For 6 crystals of space group P-6m2 that contain tellurium, the lattice parameter a, formation energy, effective electron mass and band gap were calculated with PBEsol, using the unnamed code. The results are collected in the following table.

```
crystal     a (Å)  formation energy (eV/atom)  electron mass (mₑ)  band gap (eV)
Pb6TeSe5    5.213                     -0.3913               0.207           0.77
Mg4As2Te    4.623                     -0.4221               0.115           0.75
La2BeAs2Te  4.595                     -0.8314               0.677           1.13
Na2LiCuTe2  4.463                     -0.6796               0.092           0.72
Y2BeAs2Te   4.328                     -0.8024               0.528           0.69
Mg2TeSe     4.004                     -1.0129               0.322           1.14
```

- In most cases, a crystal with a higher formation energy than another also had a larger lattice parameter a.
- One exception was Na2LiCuTe2: its formation energy was higher than that of La2BeAs2Te (-0.6796 eV/atom against -0.8314 eV/atom), yet its lattice parameter a, 4.463 Å, was smaller than the 4.595 Å of La2BeAs2Te.
- Of all the crystals listed, Pb6TeSe5 had the largest lattice parameter a and Mg2TeSe the smallest.